Calculated with PBEsol in VASP: electronic permittivity and effective electron mass for 12 crystals that contain niobium.

```
crystal       structure  electronic relative permittivity  electron mass (mₑ)
K3NbO8            I-42m                               2.8                 2.2
ScNbO4             P2/c                               5.5                 1.7
NbAg3Se4          P-43m                               6.1                 1.2
Ba2SrCaNb2O9      P-3m1                               4.5                 0.9
Sc2TaNbO8          Immm                               5.6                 0.9
Ba2LaNbO6          C2/m                               4.9                 0.8
NbAlPb2O6         Fm-3m                               6.9                 0.6
Na2NbBiO6            R3                               6.4                 0.5
K2TaNbO6           Amm2                               5.7                 0.4
K2TaNbO6         P4/mmm                               6.0                 0.4
YNbPb2O6          Fm-3m                               7.1                 0.3
Nb4Co4SiGe3       P-43m                              22.6                 0.2
```

Electronic permittivity tends to be lower where effective electron mass is larger. One exception: the effective electron mass of NbAg3Se4 is larger than that of Ba2LaNbO6, 1.2 mₑ against 0.8 mₑ, yet its electronic permittivity, 6.1, is higher than 4.9.

NbAlPb2O6 is another exception: its effective electron mass is larger than that of K2TaNbO6 (Amm2) (0.6 mₑ against 0.4 mₑ), yet its electronic permittivity is higher (6.9 against 5.7). Of all entries, Nb4Co4SiGe3 has the highest electronic permittivity, 22.6, and K3NbO8 the lowest electronic permittivity, 2.8.